Summary of formation energy and mean nearest-neighbour distance for crystals that contain gallium

This table holds calculated formation energy and mean nearest-neighbour distance for 9 crystals that contain gallium, obtained with GAM in VASP. The mean atomic mass needed no calculation beyond the formula.

```
crystal               formation energy (eV/atom)  mean atomic mass (u)  mean nearest-neighbour distance (Å)
Sc2Ga3InN6 (P-3m1)                       -0.1341                  41.5                                2.214
Al3GaP2N2 (I4/mmm)                        0.5343                  30.1                                2.284
AlGaPN (I-4m2)                            0.5622                  35.4                                2.288
AlGa3P2N2 (I4/mmm)                        0.5782                  40.8                                2.355
Ga2SiS (I-42d)                           -0.2315                  49.9                                2.434
Ga6Sb2AsP3 (P3m1)                        -0.2068                  69.1                                2.464
GaIn6P7 (R3)                             -0.1131                  69.7                                2.509
Sc2Ga4FeGe2 (I4/mmm)                     -0.3280                  63.3                                2.595
Zr6Ga2Ni (P-62m)                         -0.4254                  82.8                                2.809
```

The smallest mean nearest-neighbour distance in the table belonged to Sc2Ga3InN6 (2.214 Å), the largest to Zr6Ga2Ni (2.809 Å). As a tendency, crystals with a larger mean nearest-neighbour distance also showed a higher mean atomic mass. AlGaPN and Sc2Ga3InN6 went against this. AlGaPN had the larger mean nearest-neighbour distance, 2.288 Å against 2.214 Å, but its mean atomic mass, 35.4 u, was lower than the 41.5 u of Sc2Ga3InN6.

The calculations gave no answer on whether each of these crystals can be made. Some have been described only on paper.